**The effective electron mass, effective hole mass and band gap of crystals that contain arsenic**

Calculated with PBE in CP2K, the effective electron mass, effective hole mass and band gap of 9 crystals that contain arsenic are set out below. All crystal structures were relaxed beforehand with PBEsol. The column of mean atomic mass follows directly from each formula rather than from the calculations.

```
crystal	electron mass (mₑ)	hole mass (mₑ)	band gap (eV)	mean atomic mass (u)
Al2SbAs (P3m1)	0.103	0.23	0.31	62.7
AlGaIn4As4P2 (P1)	0.034	0.08	0.40	76.5
GaAs (zinc blende)	0.026	0.07	0.44	72.3
AlIn5As2P4 (Cm)	0.053	0.13	0.66	72.9
Al2Ga6As7P (P3m1)	0.068	0.15	0.67	64.2
AlGa7As5P3 (Cm)	0.080	0.15	0.94	61.4
Si2As2O (Cmc2_1)	0.381	0.61	1.10	44.4
Ba3B2As4 (P2_12_12_1)	0.648	1.34	1.34	81.5
Al2AsP (F-43m)	0.313	0.28	1.46	40.0
```

The values of effective electron mass span the interval between GaAs, with 0.026 mₑ, and Ba3B2As4, with 0.648 mₑ. Crystals with a larger effective hole mass tend to have a larger effective electron mass as well. Averaged over the 4 crystals that contain gallium, the effective electron mass is 0.052 mₑ. For the others the mean is 0.300 mₑ. The band gaps from PBE should be read as typically smaller than the measured values.